For 11 films that contain ruthenium, we calculated the maximum atomic spin moment, work function and density of states near the Fermi level with PBE, using VASP, and gathered the results in the table.

```
crystal          crystal structure                     film  max. spin moment of an atom (μB)  work function (eV)  DOS within 0.2 eV of the Fermi level (states/eV per atom)
Fe2NiRu(110)                P4/mmm                    6.3 Å                              2.97               4.849                                                       1.58
Fe7Ru2C3(100)                    –   8 Å, Ru at the surface                              2.76               4.243                                                       0.92
FeCo5Ru(100)                     –   8 Å, Ru at the surface                              2.62               4.512                                                       1.32
ZrCrRu2(110)                P4/mmm                    6.7 Å                              2.55               4.266                                                       1.47
Fe5Ru2(001)                      –  10 Å, Ru at the surface                              2.48               4.635                                                       0.99
Co5Ru(001)                    P2/m                   12.4 Å                              1.82               4.949                                                       1.14
CoRu2Sn(110)               Heusler                    4.4 Å                              1.67               4.540                                                       1.57
Al2CoCuRu2(100)               Cmmm                    4.1 Å                              1.49               4.550                                                       1.10
Ba2RuO4(001)                I4/mmm                   20.4 Å                              1.10               1.980                                                       0.51
Co2PtRuSi4(100)                  –   9 Å, Pt at the surface                              0.53               4.834                                                       0.62
CoRuSi2(100)                  P2_1                    9.2 Å                              0.00               4.402                                                       0.50
```

Fe2NiRu(110) has the largest maximum atomic spin moment in the table, at 2.97 μB, and CoRuSi2(100) the smallest, at 0.00 μB. Crystals with a larger maximum atomic spin moment tend to have a higher density of states near the Fermi level as well, though not in every case. Compare Fe7Ru2C3(100) with CoRu2Sn(110). Fe7Ru2C3(100) has a larger maximum atomic spin moment, 2.76 μB against 1.67 μB, and still its density of states near the Fermi level, at 0.92 states/eV per atom, is lower than that of CoRu2Sn(110), at 1.57 states/eV per atom. Among the 4 crystals that contain iron, the mean maximum atomic spin moment is 2.71 μB. The remaining crystals average 1.31 μB.